## Band gaps across crystals that contain lead

For 14 crystals that contain lead, I give the band gaps below. These are calculated values, obtained with SCAN as implemented in GPAW. Before these calculations, all structures were relaxed with r2SCAN. Unlike the other columns, the mean atomic mass follows from the formula alone.

| crystal | structure | mean atomic mass (u) | band gap (eV) |
|---|---|---|---|
| Sr2ZrPbO6 | Fm-3m | 57 | 3.148 |
| PbZrO3 | cubic perovskite | 69 | 2.662 |
| ZrSnPb2O6 | Amm2 | 72 | 2.899 |
| ScTaPb2O6 | Fm-3m | 74 | 2.915 |
| HfTiPb2O6 | Fm-3m | 74 | 2.839 |
| CdPbSeS | P4/mmm | 108 | 0.000 |
| ZnPb3SeS3 | Pm | 108 | 1.097 |
| Sn3PbSe4 | Pm-3m | 110 | 0.000 |
| ZnPbTe2 | R-3m | 132 | 0.000 |
| SnPb3Se4 | Pm-3m | 132 | 0.000 |
| Sn2PbTe3 | P-3m1 | 138 | 0.296 |
| PbSe | rock salt | 143 | 0.583 |
| PtSiPb | half-Heusler | 143 | 0.000 |
| SiPb3 | R3m | 162 | 0.000 |

On the whole, a higher mean atomic mass mostly comes with a smaller band gap here. Compare PbSe with CdPbSeS: PbSe has the higher mean atomic mass (143 u versus 108 u), but a band gap (0.583 eV) that is larger than that of CdPbSeS (0.000 eV). I find another exception in Sn2PbTe3 and Sn3PbSe4: Sn2PbTe3 has the higher mean atomic mass of the two (138 u versus 110 u) and still shows a larger band gap (0.296 eV versus 0.000 eV). The 5 crystals that contain oxygen have a mean band gap of 2.893 eV. The others average 0.220 eV.